Calculated formation energy, elastic constant C44 and elastic constant C11 of crystals that contain nitrogen

The table below lists the formation energy, elastic constant C44 and elastic constant C11 of 11 crystals that contain nitrogen, calculated with PET-OMat-S in UPET 0.3.1.

| crystal | formation energy (eV/atom) | C44 (GPa) | C11 (GPa) |
|---|---|---|---|
| AlIn6As2N5 (R3m) | 0.06 | 25.3 | 119 |
| AlIn4P2N3 (R3m) | -0.07 | 33.5 | 120 |
| Mn4N (Pm-3m) | -0.23 | 104.9 | 396 |
| LaVN2 (P4/mmm) | -0.55 | 93.6 | 205 |
| V3Al2N (P4_132) | -0.64 | 127.5 | 319 |
| TaNbN2 (P4/mmm) | -0.90 | 17.2 | 377 |
| Ta3Nb5N8 (P3m1) | -1.17 | 194.2 | 603 |
| Zr4Nb2C3N3 (P-3m1) | -1.21 | 166.4 | 445 |
| Hf5GeN8 (R-3m) | -1.33 | 42.5 | 349 |
| ZrHfTi2N4 (P4/mmm) | -1.75 | 110.2 | 434 |
| Zr3TiN4 (Pm-3m) | -1.76 | 103.0 | 484 |

Among these crystals, Ta3Nb5N8 has the highest elastic constant C11, at 603 GPa, and AlIn6As2N5 the lowest, at 119 GPa. In general, a higher elastic constant C11 goes with a lower formation energy, although the trend is not strict.

The trend does not hold for Ta3Nb5N8 and ZrHfTi2N4. Although the elastic constant C11 of Ta3Nb5N8 is higher, at 603 GPa compared with 434 GPa, its formation energy is higher: -1.17 eV/atom against -1.75 eV/atom. The trend also fails for Mn4N relative to V3Al2N. Although the elastic constant C11 of Mn4N, at 396 GPa, is higher than the 319 GPa of V3Al2N, the formation energy of Mn4N is higher, with -0.23 eV/atom compared with -0.64 eV/atom.